**Crystals that contain indium compared by band gaps**

For 13 crystals that contain indium, the band gaps were computed at the WC level with GPAW. The table gives the results. All crystals entered the calculations in structures previously relaxed with PBEsol. The mean atomic mass column is computed from the chemical formula alone.

| crystal | structure | band gap (eV) | mean atomic mass (u) |
|---|---|---|---|
| Zn2Al3InO8 | R-3m | 2.8 | 32 |
| GaInCu2O4 | P-3m1 | 0.4 | 47 |
| InSe | Pnnm | 0.2 | 97 |
| NaInO | P4/mmm | 0.0 | 51 |
| AlIn3N4 | P3m1 | 0.3 | 53 |
| YInO3 | R32 | 2.6 | 50 |
| GaInN2 | Cm | 0.5 | 53 |
| InPbI3 | Cmcm | 1.6 | 141 |
| GaIn2P3 | I-4m2 | 0.8 | 65 |
| InFePN | Pmm2 | 0.0 | 54 |
| BaIn4 | I4/mmm | 0.0 | 119 |
| GaInP2 | P3m1 | 0.6 | 62 |
| LiInO | P4/mmm | 0.0 | 46 |

Across the table, the band gap and the mean atomic mass vary without a clear connection.